Computed values for silicon-doped crystals that contain phosphorus: distance to the site's neighbours and change in volume per atom

Here we have 8 silicon-doped crystals that contain phosphorus. For each one the table gives the distance to the site's neighbours and change in volume per atom. These are calculated values, from LDA runs in GPAW.

| crystal | crystal structure | defect | mean distance to neighbours (Å) | change in volume (%) |
|---|---|---|---|---|
| GaP | zinc blende | Si-doped, cell of 32 atoms | 2.3608 | 0.46 |
| Ga2AsP | P-4m2 | Si-doped, cell of 32 atoms | 2.3631 | -0.21 |
| Ga4As3P | P-43m | Si-doped, cell of 32 atoms | 2.3780 | 0.44 |
| AlP | zinc blende | Si-doped, cell of 32 atoms | 2.4019 | 0.80 |
| Al4GaP5 | I-4 | Si-doped, cell of 30 atoms | 2.4024 | 0.86 |
| AlIn2AsP2 | P3m1 | Si-doped, cell of 24 atoms | 2.5150 | -0.51 |
| In2AsP | P3m1 | Si-doped, cell of 36 atoms | 2.5182 | -0.24 |
| Mg2SnPCl3 | P4/mmm | Si-doped, cell of 28 atoms | 2.6705 | 0.62 |

Now compare distance to the site's neighbours and change in volume per atom. In this table there is no clear relation between them. Start with the extremes. Si-doped Mg2SnPCl3 has the largest distance to the site's neighbours in the table, at 2.6705 Å. Si-doped GaP has the smallest, at 2.3608 Å. Look at the 4 crystals that contain gallium. On average their distance to the site's neighbours is 2.3761 Å. For all the others it is 2.5264 Å.